Ionisation energy, electron affinity and band gap of films with (001) faces: calculated values

The table lists the calculated ionisation energy, electron affinity and band gap of 8 films with (001) faces. All values were obtained with PBE in VASP.

```
crystal      crystal structure              film  ionisation energy (eV)  electron affinity (eV)  band gap (eV)
Ge(001)               P4_32_12   9.0 Å, H-capped                   5.130                    3.83            1.3
MgF2(001)               rutile             7.7 Å                   7.790                    1.90            5.9
SnTe(001)            rock salt            12.8 Å                   4.140                    3.62            0.5
ZrO2(001)             I4_1/amd             5.4 Å                   5.889                    2.36            3.5
CdSb4(001)              P2_1/c             4.5 Å                   4.238                    3.74            0.5
HfSnO4(001)             P2_1/c             5.4 Å                   6.848                    4.50            2.3
SiGe(001)                 C2/m  10.2 Å, H-capped                   4.815                    3.66            1.2
NaVO3(001)                C2/c             5.6 Å                   7.296                    4.16            3.1
```

Crystals with a higher ionisation energy tend to have a larger band gap. Compared with ZrO2(001), HfSnO4(001) has a higher ionisation energy (6.848 eV against 5.889 eV) but a band gap that is smaller (2.3 eV against 3.5 eV). This pair runs against the tendency.